In this section we turn to 11 point defects in crystals that contain fluorine, whose change in volume per atom and distance to the site's neighbours were calculated with MACE-MPA-0 using MACE and are set out in the table below.

```
crystal	crystal structure	defect	change in volume (%)	mean distance to neighbours (Å)
BaIF	P4/nmm	S-doped, cell of 24 atoms	4.23	2.92
Cs2NaYF6	Fm-3m	8.33% S	11.90	2.91
Mg3Br4F2	I4/mmm	S-doped, cell of 36 atoms	-0.35	2.42
MgSbF5	P2_1/c	Ag-doped, cell of 28 atoms	6.60	2.41
MgF2	Pa-3	S-doped, cell of 24 atoms	7.41	2.41
CsCdF3	R-3m	25% Au, +3% biaxial strain in the (111) plane	0.29	2.34
ZnF2	rutile	12.5% Ag, +1.6% biaxial strain in the (001) plane	2.07	2.25
MgCdF4	Cmmm	25% O, +1.5% biaxial strain in the (010) plane	-0.72	2.22
YScF6	Fm-3m	Zr-doped, cell of 32 atoms	-0.56	2.10
ZrSeF2	P4/mmm	Ti-doped, cell of 32 atoms	-2.45	2.02
Y4As3F3	P2/m	8.33% O	0.37	2.02
```

S-doped Mg3Br4F2 and S-doped MgF2 have nearly the same distance to the site's neighbours, 2.42 Å and 2.41 Å, but their changes in volume per atom differ clearly, at −0.35 % and 7.41 %. The distance to the site's neighbours and the change in volume per atom tend to go together: where the distance to the site's neighbours is larger, the change in volume per atom is mostly larger as well.

A departure from this tendency is seen for S-doped Mg3Br4F2 and ZnF2 with 12.5% Ag. Of the two, S-doped Mg3Br4F2 has the larger distance to the site's neighbours, 2.42 Å compared with 2.25 Å, whereas its change in volume per atom, −0.35 %, is smaller than the 2.07 % of ZnF2 with 12.5% Ag. The tendency is broken as well by MgCdF4 with 25% O and Y4As3F3 with 8.33% O. Of the two, MgCdF4 with 25% O has the larger distance to the site's neighbours (2.22 Å against 2.02 Å), whereas its change in volume per atom is smaller: −0.72 % for MgCdF4 with 25% O and 0.37 % for Y4As3F3 with 8.33% O.